## Results for crystals that contain oxygen: band gap and density

The band gap and density in the following table are calculated values. They were obtained with optB86b-vdW in VASP 6.6.1 for 13 crystals that contain oxygen. The column with the mean atomic mass was not calculated in the simulations but taken from the formula of each crystal.

| crystal | structure | mean atomic mass (u) | band gap (eV) | density (g/cm³) |
|---|---|---|---|---|
| RbWO3 | cubic perovskite | 63.46 | 0.0 | 8.3 |
| Hf2SiGeO8 | Cmm2 | 48.81 | 2.6 | 7.6 |
| SnO2 | P4_2/nmc | 50.24 | 0.9 | 7.3 |
| AlInO3 | cubic perovskite | 37.96 | 0.0 | 6.2 |
| SrGeO3 | cubic perovskite | 41.65 | 0.0 | 6.1 |
| Al3Ga3WO12 | R3 | 35.05 | 3.0 | 6.0 |
| BaTiO3 | R3m | 46.64 | 2.3 | 6.0 |
| Y3GaO | Pm-3m | 70.49 | 0.0 | 5.8 |
| Sc3Ga3WO12 | R3 | 37.89 | 3.2 | 5.8 |
| Y3ScO | Pm-3m | 65.53 | 0.0 | 4.8 |
| Li2MgZrO4 | I-4m2 | 24.18 | 3.1 | 4.0 |
| CaO | rock salt | 28.04 | 3.6 | 3.4 |
| SiO2 | Fddd | 20.03 | 5.6 | 2.4 |

On the whole, the band gap falls as the mean atomic mass rises: where the mean atomic mass is higher, the band gap is mostly smaller. Hf2SiGeO8 and AlInO3 go against this tendency. The mean atomic mass is 48.81 u for Hf2SiGeO8 and 37.96 u for AlInO3, so it is higher for Hf2SiGeO8, but the band gap of Hf2SiGeO8 is larger: 2.6 eV compared with 0.0 eV. AlInO3 and Sc3Ga3WO12 have nearly the same mean atomic mass (37.96 u and 37.89 u), but their band gap differs clearly: 0.0 eV against 3.2 eV.